### Density, band gap, mean nearest-neighbour distance and formation energy across crystals of space group R-3m that contain chlorine

The table lists the density, band gap, mean nearest-neighbour distance and formation energy of 11 crystals of space group R-3m that contain chlorine, calculated with PBE in GPAW 26.7.0.

| crystal | density (g/cm³) | band gap (eV) | mean nearest-neighbour distance (Å) | formation energy (eV/atom) |
|---|---|---|---|---|
| Cu2ICl | 5.82 | 0.000 | 2.7189 | -0.10 |
| Rb2Na2PCl | 1.99 | 0.000 | 2.9679 | -0.64 |
| Rb2K2PCl | 2.04 | 0.000 | 3.2783 | -0.73 |
| Li4NCl | 1.65 | 1.797 | 2.1001 | -0.87 |
| Li4AsCl | 1.93 | 0.450 | 2.5279 | -0.97 |
| Li4PCl | 1.40 | 0.802 | 2.4611 | -0.99 |
| NaInCl4 | 3.10 | 1.652 | 2.6755 | -1.21 |
| SrMgCl4 | 2.78 | 3.802 | 2.7102 | -2.04 |
| KLaCl4 | 2.88 | 4.013 | 2.9253 | -2.31 |
| RbLaCl4 | 3.13 | 4.049 | 2.9436 | -2.32 |
| BaCaCl2F2 | 3.19 | 3.257 | 2.7488 | -2.94 |

With one element replaced by the next in its group, the band gap goes down each time: Li4NCl 1.797 eV, Li4PCl 0.802 eV, Li4AsCl 0.450 eV. On the whole, the band gap is smaller where the formation energy is higher. Not all crystals follow this. Li4NCl has a higher formation energy than Li4PCl (-0.87 eV/atom against -0.99 eV/atom) but a larger band gap (1.797 eV against 0.802 eV). Likewise, KLaCl4 has a higher formation energy than BaCaCl2F2 (-2.31 eV/atom against -2.94 eV/atom), yet its band gap is larger, at 4.013 eV against 3.257 eV. The band gap averages 0.267 eV among the 3 crystals that contain phosphorus and 2.377 eV among the rest.

The PBE band gaps should be read as underestimates, since they are usually smaller than measured.